Longitudinal speed of sound, lattice parameter a and elastic constant C11 for a set of crystals of the Cu3Au type

For 15 crystals of the Cu3Au type, the longitudinal speed of sound, lattice parameter a and elastic constant C11 given here were calculated with PET-OMat-S, using UPET.

```
crystal  longitudinal speed of sound (km/s)  a (Å)  C11 (GPa)
Pd3Pt                                 4.158  3.943     212.46
La3Pb                                 2.857  5.082      54.98
Al3Rh                                 6.262  3.872     207.69
NiPd3                                 4.581  3.851     197.18
Fe3Ge                                 5.300  3.633     193.56
YNi3                                  4.969  3.846     170.02
TaCd3                                 3.866  4.303     137.92
FeNi3                                 5.739  3.531     237.89
YAu3                                  3.042  4.359     135.28
PdIr3                                 4.848  3.886     410.67
NiW3                                  4.638  3.904     300.94
AlNi3                                 6.296  3.555     246.05
TiAl3                                 7.420  3.979     172.28
MnPt3                                 4.044  3.923     254.72
PdRu3                                 6.245  3.833     419.07
```

Among the crystals listed, TiAl3 has the highest longitudinal speed of sound, at 7.420 km/s, and La3Pb the lowest, at 2.857 km/s. In general, a larger lattice parameter a goes together with a lower longitudinal speed of sound in this set, although the relation is not strict.

The tendency does not hold for TiAl3 and NiPd3. With a lattice parameter a of 3.979 Å, TiAl3 exceeds NiPd3 (3.851 Å) in this respect, but its longitudinal speed of sound of 7.420 km/s is higher than that of NiPd3, which is 4.581 km/s. A similar lattice parameter a does not imply a similar longitudinal speed of sound: Al3Rh and MnPt3, at 3.872 Å and 3.923 Å, have longitudinal speed of sound values of 6.262 km/s and 4.044 km/s.